Using PET-OMAD-S as implemented in UPET, we computed the outward shift of the neighbours, defect formation energy and maximum shift of a host atom of 6 zinc vacancies in crystals that contain cadmium. The table below summarizes these values.

```json
[
  {"crystal": "Zn4Cd4Te7S", "crystal structure": "Cm", "defect": "Zn vacancy (site 2 of 4), cell of 31 atoms", "mean outward shift of neighbours (Å)": -0.034, "defect formation energy (eV)": 1.9, "max. shift of a host atom (Å)": 0.26},
  {"crystal": "Zn2Cd2SeS3", "crystal structure": "P3m1", "defect": "Zn vacancy (next to 3 S and 1 Se), cell of 31 atoms", "mean outward shift of neighbours (Å)": -0.070, "defect formation energy (eV)": 3.2, "max. shift of a host atom (Å)": 0.24},
  {"crystal": "Zn5Cd", "crystal structure": "P-6m2", "defect": "Zn vacancy (site 2 of 3), cell of 23 atoms", "mean outward shift of neighbours (Å)": -0.071, "defect formation energy (eV)": 0.3, "max. shift of a host atom (Å)": 0.16},
  {"crystal": "Zn3BeCd4Te8", "crystal structure": "Pm", "defect": "Zn vacancy (site 1 of 3), cell of 31 atoms", "mean outward shift of neighbours (Å)": -0.153, "defect formation energy (eV)": 2.0, "max. shift of a host atom (Å)": 0.31},
  {"crystal": "ZnCd2Te2Se", "crystal structure": "P3m1", "defect": "Zn vacancy, cell of 23 atoms", "mean outward shift of neighbours (Å)": -0.178, "defect formation energy (eV)": 2.2, "max. shift of a host atom (Å)": 0.41},
  {"crystal": "Zn5Cd5Te8S2", "crystal structure": "Cm", "defect": "Zn vacancy (site 5 of 5), cell of 39 atoms", "mean outward shift of neighbours (Å)": -0.200, "defect formation energy (eV)": 1.9, "max. shift of a host atom (Å)": 0.38}
]
```

The largest maximum shift of a host atom in the table belongs to the Zn vacancy in ZnCd2Te2Se (0.41 Å), and the smallest belongs to the Zn vacancy in Zn5Cd (0.16 Å). Crystals with a larger maximum shift of a host atom tend to have a smaller outward shift of the neighbours. An exception is the Zn vacancy in Zn4Cd4Te7S: its maximum shift of a host atom is larger than that of the Zn vacancy in Zn5Cd (0.26 Å against 0.16 Å), yet its outward shift of the neighbours is larger (-0.034 Å against -0.071 Å).